## Distance to the site's neighbours and change in volume per atom of potassium-doped crystals

Below are distance to the site's neighbours and change in volume per atom of 12 potassium-doped crystals. We calculated them with VASP 6.6.1 at the PBEsol level.

| crystal | crystal structure | defect | mean distance to neighbours (Å) | change in volume (%) |
|---|---|---|---|---|
| RbLuF4 | R-3m | K-doped, cell of 24 atoms | 2.631 | -1.5 |
| RbCaF3 | cubic perovskite | K-doped, cell of 35 atoms | 3.122 | -0.3 |
| Ba5SrO6 | C2/m | K-doped, cell of 24 atoms | 2.845 | -1.1 |
| Ba3SrNb2O9 | P-3m1 | K-doped, cell of 30 atoms | 2.968 | -0.6 |
| SrO | rock salt | K-doped, cell of 32 atoms | 2.692 | 0.6 |
| NaF | rock salt | K-doped, cell of 32 atoms | 2.474 | 3.6 |
| CsOs2O6 | Fd-3m | K-doped, cell of 36 atoms | 3.104 | -0.6 |
| SrSe | I4/mmm | K-doped, +3% biaxial strain in the (001) plane, cell of 32 atoms | 3.255 | 0.2 |
| Ba2CaWO6 | I4/m | K-doped, cell of 30 atoms | 3.007 | 0.3 |
| Ba3ZrSn2O9 | P4/mmm | K-doped, cell of 30 atoms | 2.975 | -0.2 |
| BaPd5 | P6/mmm | K-doped, cell of 36 atoms | 3.364 | -0.5 |
| Rb2ZnNiCl6 | P-3m1 | K-doped, cell of 30 atoms | 3.522 | -0.6 |

The table shows no clear link between distance to the site's neighbours and change in volume per atom.